Computed formation energies of crystals of space group Imma

Calculations with PBE, performed in GPAW, yield the formation energies of the 11 crystals of space group Imma listed below. Mean atomic masses are included for reference. They are fixed by the formula and are not calculated quantities.

```
crystal	mean atomic mass (u)	formation energy (eV/atom)
AlInCdO4	45	-1.8853
HfNbC2	74	-0.8159
TaNbSe5	96	-0.4314
MnCoNiS4	43	-0.5343
HfWC2	97	-0.4420
CoRh	81	0.0761
LiCuPt	89	-0.3298
ZrSnSe4	88	-0.7919
Ag2IBr	106	-0.3296
ScInCdO4	48	-2.1159
YAlO3	33	-3.2675
```

The highest formation energy in the table belongs to CoRh, with 0.0761 eV/atom, and the lowest to YAlO3, with -3.2675 eV/atom. A higher mean atomic mass goes, as a rule, with a higher formation energy.

A counterexample is provided by HfWC2 and CoRh. The mean atomic mass is 97 u for HfWC2 and 81 u for CoRh, so that of HfWC2 is higher. The formation energy is -0.4420 eV/atom for HfWC2 and 0.0761 eV/atom for CoRh, so that of HfWC2 is lower. A further exception is HfNbC2, whose mean atomic mass of 74 u is higher than the 43 u of MnCoNiS4, while its formation energy of -0.8159 eV/atom is lower than that of MnCoNiS4 (-0.5343 eV/atom). Of the crystals listed, 3 contain oxygen. Their mean formation energy is -2.4229 eV/atom, while that of the others is -0.4498 eV/atom.